**Calculated extinction coefficient at 589 nm and volume per atom of crystals of three elements**

The table below gives the extinction coefficient at 589 nm and volume per atom of 11 crystals of three elements, as calculated with PBEsol in VASP. Unlike the other columns, the mean atomic mass follows from the formula and not from the calculations.

```
crystal                    extinction coefficient at 589 nm  mean atomic mass (u)  volume per atom (Å³)
ScB3N4 (P-43m)                                        0.000                    17                 7.741
TaNbRh6 (P4/mmm)                                      4.292                   111                14.212
ScGa3N4 (P-43m)                                       0.000                    39                12.071
RbCdF3 (cubic perovskite)                             0.000                    51                17.294
CuAsN2 (I-42d)                                        1.256                    42                11.111
AlCuTe2 (R3m)                                         0.638                    86                26.998
LaSeO (Cmce)                                          0.752                    78                20.256
BeGeP2 (I-42d)                                        0.122                    36                17.257
Y3AlN (Pm-3m)                                         3.759                    62                21.086
NaHS (Pmc2_1)                                         0.000                    19                21.626
TaTlF8 (Amm2)                                         0.022                    54                13.741
```

The mean atomic mass and the extinction coefficient at 589 nm broadly rise together: the crystals with a higher mean atomic mass mostly have a higher extinction coefficient at 589 nm. This does not hold for RbCdF3 and BeGeP2. The mean atomic mass of RbCdF3 is higher (51 u against 36 u), but its extinction coefficient at 589 nm is lower, at 0.000 against 0.122.